For 10 crystals of space group Imm2, we calculated the Fermi velocities using PBEsol as implemented in CP2K 2026.2, and the results are collected here. Structural relaxation was done separately, with PBE. The mean atomic mass is not a calculated result but follows directly from the formula.

\begin{tabular}{lrr}
\hline
crystal & mean atomic mass (u) & mean Fermi velocity (×10⁵ m/s) \\
\hline
AlCuAg & 66.1 & 10.88 \\
AlNiCu & 49.7 & 6.08 \\
HfWSbP & 128.8 & 4.27 \\
TiTaS2 & 73.2 & 4.15 \\
Nb2TeC & 81.4 & 3.22 \\
Nb2AsP & 72.9 & 3.21 \\
HfMoP2 & 84.1 & 2.97 \\
CoNiRu & 72.9 & 2.41 \\
ZrHf2V & 124.8 & 2.24 \\
Ti2SeS & 51.7 & 2.18 \\
\hline
\end{tabular}

We find no clear connection between the mean atomic mass and the Fermi velocity in this set. At the two ends of the Fermi velocity range sit AlCuAg, with 10.88 ×10⁵ m/s, and Ti2SeS, with 2.18 ×10⁵ m/s.